A table of maximum shift of a host atom and outward shift of the neighbours for nitrogen vacancies in crystals that contain nitrogen

For this exercise we took 8 nitrogen vacancies in crystals that contain nitrogen and calculated their maximum shift of a host atom and outward shift of the neighbours with PBEsol, using VASP 6.6.1. The results are in the table.

| crystal | crystal structure | defect | max. shift of a host atom (Å) | mean outward shift of neighbours (Å) |
|---|---|---|---|---|
| Zr2Hf3N5 | R-3m | N vacancy (site 3 of 3), cell of 29 atoms | 0.06 | 0.05 |
| AlN | wurtzite | N vacancy, −0.5% biaxial strain in the (0001) plane, cell of 35 atoms | 0.07 | -0.02 |
| TiN | rock salt | N vacancy, cell of 31 atoms | 0.09 | 0.09 |
| HfTi2N3 | I4/mmm | N vacancy (next to 1 Hf and 5 Ti), cell of 29 atoms | 0.10 | 0.09 |
| MgSnN2 | R3m | N vacancy (next to 1 Mg and 3 Sn), cell of 27 atoms | 0.11 | -0.01 |
| ZrTiN2 | P4/mmm | N vacancy (next to 4 Ti and 2 Zr), +1.5% biaxial strain in the (001) plane, cell of 31 atoms | 0.18 | 0.13 |
| Si2GeSn3N8 | Pm | N vacancy (site 8 of 8), cell of 27 atoms | 0.27 | -0.16 |
| In3AsPN | P3m1 | N vacancy, cell of 23 atoms | 0.58 | -0.01 |

We also compared the outward shift of the neighbours with the maximum shift of a host atom, but in this table the two showed no clear relation. We split the table into two groups. The 3 crystals that contain titanium had a mean outward shift of the neighbours of 0.10 Å, and the rest had a mean of -0.03 Å. The largest outward shift of the neighbours in the table belonged to the N vacancy in ZrTiN2, with 0.13 Å, and the smallest to the N vacancy in Si2GeSn3N8, with -0.16 Å.